The following table contains calculated maximum gap near the Fermi level and maximum shift of a host atom for 13 point defects in crystals that contain nitrogen. The calculations were done with PBE in the unnamed plane-wave code.

```
crystal    crystal structure                                                                defect  max. gap near the Fermi level (eV)  max. shift of a host atom (Å)
LiSiNO                Pca2_1                                      O interstitial, cell of 33 atoms                               4.575                            0.4
SiGeN2O                   Cm  O vacancy, −1.5% biaxial strain in the (001) plane, cell of 34 atoms                               3.547                            0.4
Si2N2O                Cmc2_1                                           N vacancy, cell of 39 atoms                               1.758                            0.3
ZnAl6SiN8                 Pm                                     Al interstitial, cell of 33 atoms                               1.514                            1.0
GaN              zinc blende                                      H interstitial, cell of 33 atoms                               1.510                            0.2
Mg2SiSnN4                I-4                            Mg vacancy (site 2 of 2), cell of 39 atoms                               1.510                            0.2
GaInN2                   R3m                   N vacancy (next to 3 Ga and 1 In), cell of 27 atoms                               1.346                            0.3
Sc2GaN3                 P3m1                            Ga vacancy (site 1 of 2), cell of 35 atoms                               1.070                            0.6
YScInN3                 P3m1                                      H interstitial, cell of 25 atoms                               0.932                            0.1
ScGa2N3               P6_3mc                            Ga vacancy (site 1 of 2), cell of 47 atoms                               0.721                            0.2
AlGaIn4N6                 Cm                                      N interstitial, cell of 37 atoms                               0.435                            0.6
LaSc3N4                 Cmmm                   N vacancy (next to 2 La and 4 Sc), cell of 31 atoms                               0.297                            0.3
In5BN6                    Cm                                     In interstitial, cell of 37 atoms                               0.211                            2.2
```

Of the crystals in the table, the O interstitial in LiSiNO has the largest maximum gap near the Fermi level (4.575 eV) and the In interstitial in In5BN6 the smallest (0.211 eV). The maximum gap near the Fermi level and the maximum shift of a host atom do not appear to be related in any clear way here.